### Calculated density and Fermi velocity for crystals that contain sulfur

This log entry collects the density and Fermi velocity of 6 crystals that contain sulfur, calculated at the LDA level in SIESTA. Mean atomic mass comes from the chemical formula, not from the calculations.

| crystal | mean atomic mass (u) | density (g/cm³) | mean Fermi velocity (×10⁵ m/s) |
|---|---|---|---|
| WS3 (ReO3 type) | 70.00 | 4.738 | 5.75 |
| NbS2 (R3m) | 52.34 | 4.826 | 2.64 |
| NbS (P6_3/mmc) | 62.48 | 5.710 | 3.78 |
| SnTeS (R3m) | 92.79 | 6.130 | 6.58 |
| CuPbS2 (P4/mmm) | 83.72 | 7.087 | 5.36 |
| PdPtTeS (Pmm2) | 115.29 | 8.847 | 3.31 |

Looking down the density column, the values run from 4.738 g/cm³ for WS3 to 8.847 g/cm³ for PdPtTeS. Set side by side, density and mean atomic mass mostly move in the same direction, a higher density going with a higher mean atomic mass. An exception is NbS2 against WS3. Its density is higher (4.826 g/cm³ against 4.738 g/cm³), yet its mean atomic mass is lower (52.34 u against 70.00 u).